The table below lists the ionisation energy, minimum direct gap and electron affinity of 14 films with (110) faces, all calculated with PW91 in GPAW 26.7.0. We took the crystal structures as relaxed beforehand with PBE.

| crystal | crystal structure | film | ionisation energy (eV) | minimum direct gap (eV) | electron affinity (eV) |
|---|---|---|---|---|---|
| LiBO2(110) | I-42d | 7.4 Å | 6.53 | 5.646 | 1.13 |
| SiGeO4(110) | C222_1 | 15.2 Å | 8.29 | 4.142 | 4.17 |
| ScPO4(110) | I4_1/amd | 9.4 Å | 7.90 | 4.098 | 3.82 |
| SiO2(110) | rutile | 12.0 Å | 8.05 | 3.951 | 4.10 |
| Li2O(110) | antifluorite | 8.2 Å | 4.85 | 3.353 | 1.52 |
| Zn3SO2(110) | Cmc2_1 | 5.2 Å | 6.35 | 2.000 | 4.36 |
| AgGaS2(110) | I-42d | 6.1 Å | 6.05 | 1.975 | 4.13 |
| GaN(110) | zinc blende | 8.0 Å | 5.81 | 1.577 | 4.35 |
| SiGe(110) | zinc blende | 7.9 Å, H-capped | 4.56 | 1.368 | 3.19 |
| ZnO(110) | zinc blende | 11.5 Å | 6.07 | 1.097 | 4.97 |
| PbTe(110) | rock salt | 18.6 Å | 4.83 | 0.849 | 4.04 |
| AlAs(110) | zinc blende | 6.1 Å | 5.40 | 0.608 | 5.04 |
| ZnSiP2(110) | I-42d | 5.7 Å | 5.53 | 0.349 | 5.18 |
| InBi(110) | – | 10 Å, Bi at the surface | 4.23 | 0.192 | 4.04 |

On the whole, the ionisation energy goes up with the minimum direct gap: where the minimum direct gap is larger, the ionisation energy tends to be higher too. The tendency does not hold everywhere. Compare Li2O(110) and ZnO(110): the minimum direct gap is 3.353 eV for Li2O(110) and 1.097 eV for ZnO(110), while the ionisation energy is 4.85 eV for Li2O(110) and 6.07 eV for ZnO(110), so the ionisation energy of Li2O(110) is lower. SiGeO4(110) has the highest ionisation energy here, 8.29 eV, while InBi(110) has the lowest ionisation energy, 4.23 eV. The mean ionisation energy is 6.86 eV for the 7 crystals that contain oxygen and 5.20 eV for those that do not.